### Surface energy and mean nearest-neighbour distance in films with (100) faces

The following table contains the surface energy and mean nearest-neighbour distance of 13 films with (100) faces. None of the values are measured. They were obtained from calculations with MACE-MPA-0+D3(BJ) in MACE.

| crystal | crystal structure | film | surface energy (J/m²) | mean nearest-neighbour distance (Å) |
|---|---|---|---|---|
| Ca4Bi2O(100) | I4/mmm | 11.8 Å | 0.96 | 2.69 |
| In2SeS(100) | Pmn2_1 | 4.0 Å | 0.28 | 2.61 |
| ZrO2(100) | P4_2/nmc | 3.6 Å | 1.16 | 2.02 |
| SrCaTi2O6(100) | I-42m | 8.1 Å | 1.34 | 2.00 |
| ZrTiO4(100) | C2/m | 5.1 Å | 1.25 | 1.98 |
| Ti2O3(100) | Pnma | 3.9 Å | 1.29 | 1.97 |
| HfTiO4(100) | C2/m | 5.1 Å | 1.15 | 1.96 |
| ZrGeO4(100) | Cmmm | 9.8 Å | 1.12 | 1.92 |
| InCu3O2(100) | P2 | 4.5 Å | 0.90 | 1.92 |
| Mg2Ge3O8(100) | C2/m | 4.9 Å | 1.26 | 1.89 |
| TiO2(100) | P4_2/mnm | 11.6 Å | 1.05 | 1.89 |
| ZnGeN2(100) | Pna2_1 | 13.6 Å | 1.90 | 1.88 |
| Nb2O5(100) | C2/m | 19.5 Å | 0.93 | 1.88 |

The surface energy ranges from 0.28 J/m² for In2SeS(100) to 1.90 J/m² for ZnGeN2(100). No clear connection between the mean nearest-neighbour distance and the surface energy can be seen among these crystals. The crystals TiO2(100) and ZnGeN2(100) have nearly the same mean nearest-neighbour distance (1.89 Å and 1.88 Å), but clearly different values of surface energy (1.05 J/m² and 1.90 J/m²).